# On the effective electron mass, minimum direct gap and mean nearest-neighbour distance of crystals of space group C2/m

The table below lists the effective electron mass, minimum direct gap and mean nearest-neighbour distance of 14 crystals of space group C2/m, as they were calculated with PBEsol in VASP.

| crystal | electron mass (mₑ) | minimum direct gap (eV) | mean nearest-neighbour distance (Å) |
|---|---|---|---|
| K4AgAuBi2 | 0.25 | 1.119 | 3.171 |
| NaLi2Bi3S6 | 0.25 | 1.364 | 2.748 |
| CaMgC2N4 | 0.66 | 4.187 | 1.500 |
| Ga4GeO8 | 0.26 | 2.272 | 1.856 |
| In4GeO8 | 0.20 | 1.304 | 2.009 |
| ZrPt2SnS8 | 0.36 | 0.777 | 2.420 |
| Ga2Si2O7 | 0.37 | 3.651 | 1.689 |
| KHgTe | 0.17 | 0.529 | 3.044 |
| BaYbMg4Bi4 | 0.03 | 0.345 | 3.001 |
| MgAl4SnO8 | 0.64 | 1.588 | 1.894 |
| Sr2CaTeO6 | 0.49 | 3.566 | 2.083 |
| GaSbO4 | 0.22 | 1.453 | 1.911 |
| Ga4SnO8 | 0.25 | 2.132 | 1.892 |
| AgBiO2 | 0.36 | 1.874 | 2.066 |

- Of all the crystals listed, K4AgAuBi2 had the largest mean nearest-neighbour distance and CaMgC2N4 the smallest.
- Crystals with a larger minimum direct gap tended to have a smaller mean nearest-neighbour distance.
- One exception was Sr2CaTeO6: its minimum direct gap was larger than that of MgAl4SnO8 (3.566 eV against 1.588 eV), yet its mean nearest-neighbour distance, 2.083 Å, was larger than the 1.894 Å of MgAl4SnO8.

Whether every one of these crystals could be made was not settled by such calculations. Some were known only on paper.